# Crystals of space group R32 that contain bismuth: lattice parameter a and formation energy

The table lists the lattice parameter a and formation energy of 6 crystals of space group R32 that contain bismuth. All values were calculated with PET-OMat-S in UPET.

<table>
<tr><th>crystal</th><th>a (Å)</th><th>formation energy (eV/atom)</th></tr>
<tr><td>In5Au6Bi</td><td>7.649</td><td>-0.2113</td></tr>
<tr><td>InAu6Bi5</td><td>7.946</td><td>-0.0739</td></tr>
<tr><td>Ag2Au3Bi</td><td>5.347</td><td>0.0181</td></tr>
<tr><td>Ag3Au2Bi</td><td>5.355</td><td>0.0282</td></tr>
<tr><td>Au5Bi</td><td>5.335</td><td>0.0290</td></tr>
<tr><td>Ag5Bi</td><td>5.326</td><td>0.0650</td></tr>
</table>

InAu6Bi5 has the largest lattice parameter a in the table, 7.946 Å. Ag5Bi has the smallest lattice parameter a, 5.326 Å. As a rule of thumb, a higher formation energy comes with a smaller lattice parameter a in this table. Some crystals do not follow it. InAu6Bi5 is an exception. Its formation energy is higher than that of In5Au6Bi (-0.0739 eV/atom against -0.2113 eV/atom). Yet its lattice parameter a is larger: 7.946 Å against 7.649 Å. 3 crystals in the table contain silver. Their mean lattice parameter a is 5.343 Å, against 6.977 Å for the rest.